Surface energy and mean nearest-neighbour distance in films with (001) faces that contain oxygen

The table holds calculated surface energy and mean nearest-neighbour distance. It covers 11 films with (001) faces that contain oxygen. The calculations used MACE-MPA-0 in MACE.

| crystal | crystal structure | film | surface energy (J/m²) | mean nearest-neighbour distance (Å) |
|---|---|---|---|---|
| NaTaO3(001) | Pnma | 8.2 Å | 1.1 | 2.015 |
| SiGeO4(001) | P-42_1m | 5.6 Å | 0.7 | 1.704 |
| ZrTiO4(001) | P2_1 | 10.3 Å | 2.1 | 1.981 |
| Ge2SnO6(001) | C2/c | 7.9 Å | 1.3 | 1.825 |
| Al4SiO8(001) | C2/m | 14.8 Å | 1.5 | 1.781 |
| MgSiO3(001) | C2/c | 7.4 Å | 1.2 | 1.708 |
| OsO2(001) | rutile | 6.4 Å | 1.9 | 1.905 |
| ZrO2(001) | P2_1/c | 8.0 Å | 1.0 | 2.020 |
| MgSn2O5(001) | Cmcm | 15.3 Å | 1.6 | 2.016 |
| NaSbO2(001) | C2/c | 6.6 Å | 0.4 | 2.068 |
| CuWO4(001) | P2/c | 5.0 Å | 0.6 | 1.819 |

The surface energy is highest for ZrTiO4(001), 2.1 J/m², and lowest for NaSbO2(001), 0.4 J/m². The surface energy does not predict the mean nearest-neighbour distance here. No clear tendency is visible.